Sulfur vacancies and their defect formation energy, gap between filled and empty levels, maximum shift of a host atom and outward shift of the neighbours

Each row is one of 15 sulfur vacancies, and the columns give its defect formation energy, gap between filled and empty levels, maximum shift of a host atom and outward shift of the neighbours as calculated with PBEsol using VASP.

```
crystal	crystal structure	defect	defect formation energy (eV)	gap between filled and empty levels (eV)	max. shift of a host atom (Å)	mean outward shift of neighbours (Å)
ZnCu2GeS4	I-42m	S vacancy, cell of 31 atoms	2.15	0.5	0.72	0.307
InAgS2	I-42d	S vacancy, cell of 31 atoms	1.87	0.9	0.74	0.130
MgGeCS	Pmm2	S vacancy, cell of 31 atoms	2.60	0.6	0.21	-0.070
BiSb3Te3S3	–	S vacancy (next to 2 Bi and 1 Sb), sheet, cell of 19 atoms	1.49	0.5	0.25	-0.079
Mg3Zn5S8	Pm	S vacancy (site 6 of 8), cell of 31 atoms	3.88	1.5	0.58	-0.168
MgZn2S3	R3m	S vacancy (next to 4 Zn), cell of 23 atoms	3.76	1.7	0.64	-0.184
MgZn3S4	P3m1	S vacancy (site 3 of 4), +1% biaxial strain in the (0001) plane, cell of 31 atoms	3.89	1.9	0.87	-0.188
Al2CdS4	spinel	S vacancy, cell of 27 atoms	2.93	1.4	1.20	-0.222
CaSO4	Cmcm	S vacancy, cell of 35 atoms	13.95	1.4	0.24	-0.223
Cd5HgS6	Pm	S vacancy (site 4 of 6), cell of 23 atoms	2.14	1.3	1.13	-0.225
ZnCd2HgS4	P3m1	S vacancy (next to 1 Cd and 3 Hg), cell of 31 atoms	1.68	0.8	0.57	-0.267
Zn2Cd2SeS3	Pm	S vacancy (site 3 of 3), cell of 31 atoms	2.16	1.7	0.65	-0.279
K2Sb4S7	C2/c	S vacancy (site 1 of 4), cell of 25 atoms	1.43	0.8	0.47	-0.293
CdHgSeS	R3m	S vacancy, cell of 27 atoms	2.12	0.8	0.66	-0.337
MgCd2S3	P3m1	S vacancy (next to 4 Cd), cell of 23 atoms	2.76	1.3	0.68	-0.361
```

Crystals with a larger gap between filled and empty levels mostly have a higher defect formation energy as well. One pair that goes against it is the S vacancy in InAgS2 (gap between filled and empty levels 0.9 eV, defect formation energy 1.87 eV) and the S vacancy in MgGeCS (gap between filled and empty levels 0.6 eV, defect formation energy 2.60 eV). The S vacancy in InAgS2 has the larger gap between filled and empty levels, yet its defect formation energy is lower. The S vacancy in ZnCd2HgS4 is another exception: its gap between filled and empty levels is larger than that of the S vacancy in ZnCu2GeS4 (0.8 eV against 0.5 eV), yet its defect formation energy is lower (1.68 eV against 2.15 eV).